Calculated values of minimum direct gaps are reported here for 9 crystals that contain tellurium. They were obtained with VASP at the HSE06 level. Structural relaxation had been carried out with PBE before the present calculations. The mean atomic mass listed in the table is not a calculated quantity but follows directly from the chemical formula.

```
crystal     structure  mean atomic mass (u)  minimum direct gap (eV)
GeBi2Te3Se       Imm2                   136                     0.27
Mg5TeSe4        I-4m2                    57                     2.89
Pb5TeS4          C2/m                   129                     1.05
Cd8Te3Se4S       P3m1                   102                     0.82
ZnHg2Te2Se      I-4m2                   133                     0.33
RuTeSe         Pmn2_1                   103                     1.60
Cd6TeSe5         P3m1                   100                     0.85
Ge5Te4S            Cm                    91                     0.95
Zn5TeSe2S2      I-4m2                    68                     2.05
```

Crystals with a higher mean atomic mass generally have a smaller minimum direct gap, although the trend is not without exceptions. The trend does not hold for Pb5TeS4 and Cd8Te3Se4S. The mean atomic mass is higher for Pb5TeS4 (129 u) than for Cd8Te3Se4S (102 u), but the minimum direct gap of Pb5TeS4, 1.05 eV, is larger than the 0.82 eV of Cd8Te3Se4S. Across the table, the minimum direct gap is largest for Mg5TeSe4 (2.89 eV) and smallest for GeBi2Te3Se (0.27 eV).